Calculations with r2SCAN, run in VASP 6.6.1, provide the band gaps of the 15 crystals of space group P2/c in the table below. A relaxation with PBE precedes these calculations and supplies the structures. The calculations do not produce the mean atomic mass. It follows from the formula.

```
crystal      mean atomic mass (u)  band gap (eV)
TaAuO4                       73.7          0.000
HfWO4                        71.1          0.000
HfSnO4                       60.2          3.780
TaInO4                       60.0          4.044
Mg3Sn3Se2S4                  59.6          0.935
ZrWO4                        56.5          0.000
YTaO4                        55.6          4.501
LuNbO4                       55.3          3.808
MnMoN                        55.0          0.000
SiGe                         50.4          0.000
LaNbO4                       49.3          3.815
TiWO4                        49.3          0.000
HfTiO4                       48.4          3.264
TaAlO4                       45.3          4.082
GeSnO4                       42.6          1.871
```

Compare TaInO4 and TaAlO4: the band gap is 4.044 eV and 4.082 eV, nearly equal, while the mean atomic mass is 60.0 u and 45.3 u. Across the table, the band gap and the mean atomic mass vary without any evident connection. The mean band gap is 0.000 eV among the 3 crystals that contain tungsten, compared with 2.508 eV among the others.